The numbers below are calculated, not measured: substitution energy, distance to the site's neighbours and change in volume per atom for 6 point defects in crystals that contain aluminium, obtained with PBE+D3 in CP2K.

```
crystal     crystal structure                                                              defect  substitution energy (eV)  mean distance to neighbours (Å)  change in volume (%)
Al4AsP3                  Amm2  C-doped, −1.2% biaxial strain in the (001) plane, cell of 32 atoms                       1.8                            1.983                  −2.7
Al2Se2BrCl               Pmm2  S-doped, −1.2% biaxial strain in the (001) plane, cell of 24 atoms                       1.2                            2.226                   0.0
KNa3Al2In2              P-4m2                                          Pb-doped, cell of 32 atoms                       0.2                            3.266                   0.7
AlInSbP                   R3m                                          As-doped, cell of 28 atoms                       0.0                            2.624                   0.8
AlInSbAs                  R3m                                          Se-doped, cell of 28 atoms                       0.1                            2.731                   1.1
Al7As6P                  Imm2                                          Cd-doped, cell of 28 atoms                       1.5                            2.584                   1.4
```

As a rough rule, crystals with a higher substitution energy here tend to have a smaller distance to the site's neighbours, though not in every case. Compare Pb-doped KNa3Al2In2 with As-doped AlInSbP. Although Pb-doped KNa3Al2In2 has the higher substitution energy, 0.2 eV against 0.0 eV, its distance to the site's neighbours of 3.266 Å is larger than that of As-doped AlInSbP, 2.624 Å. Averaged over the 3 crystals that contain indium, the distance to the site's neighbours comes to 2.874 Å, compared with 2.264 Å for the remaining ones.